### Table of films with (11-20) faces: minimum direct gap, surface energy and ionisation energy

The table lists the minimum direct gap, surface energy and ionisation energy of 7 films with (11-20) faces. All values were calculated with PBEsol in GPAW 26.7.0.

<table>
<tr><th>crystal</th><th>crystal structure</th><th>film</th><th>minimum direct gap (eV)</th><th>surface energy (J/m²)</th><th>ionisation energy (eV)</th></tr>
<tr><td>HfZnO3(11-20)</td><td>R3c</td><td>5.3 Å</td><td>2.82</td><td>1.4</td><td>6.582</td></tr>
<tr><td>TaAgO3(11-20)</td><td>R-3c</td><td>11.0 Å</td><td>1.93</td><td>0.9</td><td>5.676</td></tr>
<tr><td>Zn3TeSeS(11-20)</td><td>P3m1</td><td>6.0 Å</td><td>1.98</td><td>0.4</td><td>5.583</td></tr>
<tr><td>ZnCd2Te3(11-20)</td><td>P3m1</td><td>4.5 Å</td><td>2.10</td><td>0.2</td><td>5.391</td></tr>
<tr><td>ScInSe3(11-20)</td><td>P6_3/mmc</td><td>6.5 Å</td><td>0.78</td><td>0.5</td><td>5.216</td></tr>
<tr><td>Na2HCl(11-20)</td><td>R-3m</td><td>3.7 Å</td><td>3.55</td><td>0.3</td><td>4.829</td></tr>
<tr><td>Pb2TeS(11-20)</td><td>R-3m</td><td>8.7 Å</td><td>1.12</td><td>0.3</td><td>4.741</td></tr>
</table>

When the crystals are compared, a higher surface energy is usually matched by a higher ionisation energy. One exception is Na2HCl(11-20) compared with ZnCd2Te3(11-20): Na2HCl(11-20) has the higher surface energy of the two (0.3 J/m² against 0.2 J/m²), yet its ionisation energy is lower (4.829 eV against 5.391 eV). The crystals that contain tellurium number 3. A mean surface energy of 0.3 J/m² is found for them, against 0.8 J/m² for the rest.